This section turns to 9 crystals of space group Pmm2, whose shear modulus and transverse speed of sound were computed with MACE-MPA-0 as implemented in MACE and are listed in the table that follows.

```
crystal      shear modulus (GPa)  transverse speed of sound (km/s)
CuRu3                      113.1                              3.15
Hf2TiNbSi8                 101.8                              3.96
FeCo2Ni4Cu                  93.6                              3.27
Co6NiPd                     87.3                              3.06
Fe3CoNi4Pd4                 83.0                              2.95
TaNb3Sb4                    67.8                              2.73
Ti2Al3Rh                    55.0                              3.31
ZrPtSiGe                    53.7                              2.40
ZrHf2VO8                    22.8                              2.30
```

The transverse speed of sound and the shear modulus broadly move together in this set, so that crystals with a higher transverse speed of sound mostly show a higher shear modulus as well. An exception can be seen in Ti2Al3Rh compared with Co6NiPd, since Ti2Al3Rh has a higher transverse speed of sound (3.31 km/s as opposed to 3.06 km/s) but a lower shear modulus (55.0 GPa as opposed to 87.3 GPa). The highest transverse speed of sound in the table is found for Hf2TiNbSi8, namely 3.96 km/s, and the lowest for ZrHf2VO8, namely 2.30 km/s. FeCo2Ni4Cu and Ti2Al3Rh share almost the same transverse speed of sound (3.27 km/s as against 3.31 km/s), and yet the shear modulus of FeCo2Ni4Cu, 93.6 GPa, stands clearly apart from the 55.0 GPa of Ti2Al3Rh.

Calculations of this kind cannot show whether all of these crystals can actually be made, and some of them exist only on paper.